# Density and volume per atom across a set of crystals of three elements

These 10 crystals of three elements are listed with their density and volume per atom, which we calculated with PBE in VASP. Mean atomic mass is read off the composition, so it is not a result of the runs.

| crystal | structure | density (g/cm³) | mean atomic mass (u) | volume per atom (Å³) |
|---|---|---|---|---|
| HfPdSe2 | P-4m2 | 7.21 | 111 | 25.5 |
| Zr3RhMo | Pm-3m | 6.54 | 95 | 24.0 |
| BeRuSe3 | cubic perovskite | 5.03 | 69 | 22.9 |
| Sc2GeSe | P4mm | 4.75 | 60 | 21.1 |
| ScAl2As3 | P-62m | 4.58 | 54 | 19.6 |
| Sc2Al3As3 | P-3m1 | 4.06 | 49 | 20.2 |
| KZrCl3 | cubic perovskite | 2.93 | 47 | 26.9 |
| K3CoF6 | Fm-3m | 2.91 | 29 | 16.6 |
| Rb4SrSn | F-43m | 2.62 | 91 | 57.8 |
| Al3BP4 | P-4m2 | 2.43 | 27 | 18.4 |

Looking at volume per atom, the range runs from 16.6 Å³ for K3CoF6 up to 57.8 Å³ for Rb4SrSn. A larger volume per atom usually comes with a higher mean atomic mass here, with some exceptions. KZrCl3 breaks this: its volume per atom is larger than that of BeRuSe3, 26.9 Å³ against 22.9 Å³, yet its mean atomic mass is lower, 47 u against 69 u.